**Films that contain iron: work function, density of states near the Fermi level and net spin moment per atom**

Using rVV10 in VASP, work function, density of states near the Fermi level and net spin moment per atom were calculated for 6 films that contain iron, and the table gives the results. All structures come from an earlier relaxation with PBE, a different method.

| crystal | crystal structure | film | work function (eV) | DOS within 0.2 eV of the Fermi level (states/eV per atom) | net moment per atom (μB) |
|---|---|---|---|---|---|
| AlFeCo2(110) | P4/mmm | 8.1 Å | 4.95 | 0.63 | 1.2 |
| Fe3Ni2Sb10(001) | – | 8 Å, Ni at the surface | 4.58 | 0.88 | 0.2 |
| FeSb2(001) | – | 8 Å, Fe at the surface | 4.47 | 0.96 | 0.5 |
| Fe3Co(010) | – | 8 Å, Co at the surface | 5.07 | 0.96 | 2.4 |
| Fe6CoPd(010) | – | 8 Å, Pd at the surface | 5.12 | 1.00 | 2.2 |
| Mn2FeGe(100) | Ama2 | 8.3 Å | 4.80 | 1.03 | 1.4 |

A tendency is clear: where the work function is larger, the net spin moment per atom is mostly larger too. Against the trend, the net spin moment per atom of AlFeCo2(110) (1.2 μB) is smaller than that of Mn2FeGe(100) (1.4 μB), even though the work function of AlFeCo2(110) is larger, 4.95 eV against 4.80 eV.